This table covers 17 crystals of space group Cm. The columns give densities of states near the Fermi level, calculated with LDA in SIESTA. The crystal structures were relaxed beforehand with r2SCAN, a different method. The mean atomic mass is not a calculated result. It follows from the formula.

```
crystal      mean atomic mass (u)  DOS within 0.2 eV of the Fermi level (states/eV per atom)
Ti5Se3S                        56                                                       0.76
CrFeCo2N4                      35                                                       0.72
TiNb2Mo5                       89                                                       0.68
Zr5Se3S                        81                                                       0.66
TaMo3CN                        82                                                       0.57
Nb5Se3S                        82                                                       0.55
Hf5Se3S                       129                                                       0.47
VW3N5                          75                                                       0.46
NiPd2Sn4                      107                                                       0.39
Ta5NbN3                       116                                                       0.35
Al2Co4Si3Ge                    45                                                       0.30
TaNb3Bi2As2                   128                                                       0.29
Ta3VN5                         74                                                       0.29
TaW2Si4Ge2                     90                                                       0.28
VSb3N5                         54                                                       0.25
Al2GaSbN2                      46                                                       0.17
WSiGe                          95                                                       0.16
```

The density of states near the Fermi level is highest for Ti5Se3S (0.76 states/eV per atom) and lowest for WSiGe (0.16 states/eV per atom). The mean atomic mass varies without clear relation to the density of states near the Fermi level. 4 crystals contain selenium. Their mean density of states near the Fermi level is 0.61 states/eV per atom. For the others it is 0.38 states/eV per atom.